**A computational survey of mean nearest-neighbour distance and maximum atomic spin moment in crystals of space group Pmmm**

We report the mean nearest-neighbour distance and maximum atomic spin moment of 11 crystals of space group Pmmm, calculated at the PBE level with GPAW 26.7.0.

| crystal | mean nearest-neighbour distance (Å) | max. spin moment of an atom (μB) |
|---|---|---|
| HfTi2NbO8 | 2.014 | 0.210 |
| Ni3Cu | 2.480 | 0.618 |
| Ni3Pd | 2.495 | 0.788 |
| TiAlCoPt | 2.627 | 0.911 |
| AlCo2Ni | 2.492 | 1.154 |
| SrCoSO | 2.253 | 1.814 |
| Co2NiPt | 2.470 | 1.844 |
| CoCuPt2 | 2.659 | 2.010 |
| HfCrGa4 | 2.653 | 3.028 |
| MnPdPtRu | 2.719 | 3.226 |
| MnZnPd2 | 2.685 | 3.801 |

In broad terms, the maximum atomic spin moment tends to be larger where the mean nearest-neighbour distance is larger. One exception is Ni3Pd relative to SrCoSO. The mean nearest-neighbour distance is 2.495 Å for Ni3Pd and 2.253 Å for SrCoSO, but the maximum atomic spin moment of Ni3Pd, 0.788 μB, is smaller than the 1.814 μB of SrCoSO.

The mean nearest-neighbour distance of CoCuPt2 (2.659 Å) is very close to that of MnZnPd2 (2.685 Å), whereas their maximum atomic spin moments are distinctly different, at 2.010 μB and 3.801 μB respectively. Across the table, the mean nearest-neighbour distance spans from 2.014 Å in HfTi2NbO8 up to 2.719 Å in MnPdPtRu. The synthesisability of all these crystals cannot be assessed from such calculations, and certain of them are known only as hypothetical structures.